Below are change in volume per atom and distance to the site's neighbours of 14 platinum-doped crystals, all computed with r2SCAN using VASP 6.6.1.

| crystal | crystal structure | defect | change in volume (%) | mean distance to neighbours (Å) |
|---|---|---|---|---|
| CuAu7 | Fm-3m | Pt-doped, cell of 32 atoms | 0.38 | 2.918 |
| CuBiSeO | P4/nmm | Pt-doped, cell of 32 atoms | 2.73 | 2.835 |
| Ti3Au | Pm-3n | Pt-doped, cell of 32 atoms | -0.42 | 2.813 |
| NbAl2Ru | I-4m2 | Pt-doped, cell of 32 atoms | 0.60 | 2.789 |
| Sc2Ni2BiSb | R3m | Pt-doped, cell of 24 atoms | 1.90 | 2.731 |
| Al5CuWMo | P4/mmm | Pt-doped, cell of 32 atoms | 1.05 | 2.726 |
| LiPd2Sn | Heusler | Pt-doped, cell of 32 atoms | 0.01 | 2.716 |
| V3Ir | Pm-3n | Pt-doped, cell of 32 atoms | 0.22 | 2.681 |
| Al4Ni3Cu | P4/mmm | Pt-doped, cell of 32 atoms | 1.56 | 2.585 |
| VCr | CsCl type | Pt-doped, cell of 32 atoms | 0.99 | 2.580 |
| GaSb | zinc blende | Pt-doped, cell of 32 atoms | -0.52 | 2.566 |
| Cu3SbS4 | I-42m | Pt-doped, cell of 32 atoms | 1.09 | 2.330 |
| MgO | rock salt | Pt-doped, cell of 54 atoms | 1.60 | 2.236 |
| Ge3N4 | Fd-3m | Pt-doped, cell of 28 atoms | 1.42 | 2.052 |

Across these crystals, the change in volume per atom says little about the distance to the site's neighbours. Values of distance to the site's neighbours run from 2.052 Å (Pt-doped Ge3N4) up to 2.918 Å (Pt-doped CuAu7).